### Worked example with crystals that contain silicon: effective electron masses

In this example, GPAW 26.7.0 and GLLB-SC were used to calculate the effective electron masses for 12 crystals that contain silicon, and the results are collected in the table below. These calculations start from structures that had already been relaxed with PBE. Strictly speaking, the mean atomic mass is not a result of these calculations but a value that follows from the formula.

| crystal | mean atomic mass (u) | electron mass (mₑ) |
|---|---|---|
| SiGe2PbSe5 (Cm) | 86.2 | 0.456 |
| Rb4Si2GeCS2 (Cm) | 54.7 | 0.805 |
| SiSnC2 (P6_3mc) | 42.7 | 0.328 |
| SiSn3O8 (Cmmm) | 42.7 | 0.272 |
| HfSi2O6 (C222) | 36.7 | 0.614 |
| SnSiO4 (C2) | 35.1 | 0.756 |
| Si3Ge3N8 (R-3m) | 29.6 | 0.347 |
| Si3Ge3N8 (R3) | 29.6 | 0.330 |
| Si3Ge3N8 (C2) | 29.6 | 0.334 |
| ScAlSi2O7 (C2) | 21.8 | 0.737 |
| TiSi3O8 (Immm) | 21.7 | 1.840 |
| SiO2 (P6_222) | 20.0 | 0.559 |

Among these crystals, TiSi3O8 has the largest effective electron mass (1.840 mₑ). The smallest value, 0.272 mₑ, is found for SiSn3O8. In this set of crystals, the mean atomic mass does not tell us much about the effective electron mass. The two show no clear connection.

Two crystals, ScAlSi2O7 and TiSi3O8, have nearly equal mean atomic mass (21.8 u, 21.7 u). Their effective electron mass, on the other hand, is clearly different: 0.737 mₑ compared with 1.840 mₑ. If we average separately, the 3 crystals that contain nitrogen reach a mean effective electron mass of 0.337 mₑ, and the rest reach 0.707 mₑ.

Calculations of this kind do not tell us whether all of these crystals can be made, and some of them exist only on paper.